Calculated values of extinction coefficient at 193 nm and refractive index at 193 nm are reported here for 8 crystals of three elements. They were obtained with VASP at the MGGAC level. Structural relaxation had been carried out with PBEsol before the present calculations. The mean atomic mass listed in the table is not a calculated quantity but follows directly from the chemical formula.

| crystal | structure | mean atomic mass (u) | extinction coefficient at 193 nm | refractive index at 193 nm |
|---|---|---|---|---|
| TiAlRu6 | Pmm2 | 85.2 | 2.572 | 0.9 |
| TiAlCu6 | Pmm2 | 57.0 | 2.102 | 1.2 |
| TiAlNi6 | Pmm2 | 53.4 | 1.924 | 1.3 |
| HgGeSe | P2_1/m | 117.4 | 1.744 | 1.0 |
| HgSnSe | P4/nmm | 132.8 | 1.741 | 0.8 |
| HgPbSe | P4/nmm | 162.3 | 1.720 | 0.8 |
| TiAlAg6 | Pmm2 | 90.3 | 1.692 | 1.1 |
| HgSiSe | P2_1/m | 102.5 | 1.685 | 1.0 |

A mean refractive index at 193 nm of 0.9 is found for the 4 crystals that contain selenium, and a mean of 1.1 for all others. On the whole, the mean atomic mass tends to be lower where the refractive index at 193 nm is higher. HgGeSe and TiAlRu6 depart from this trend: HgGeSe has the higher refractive index at 193 nm (1.0 against 0.9), yet its mean atomic mass is higher (117.4 u against 85.2 u).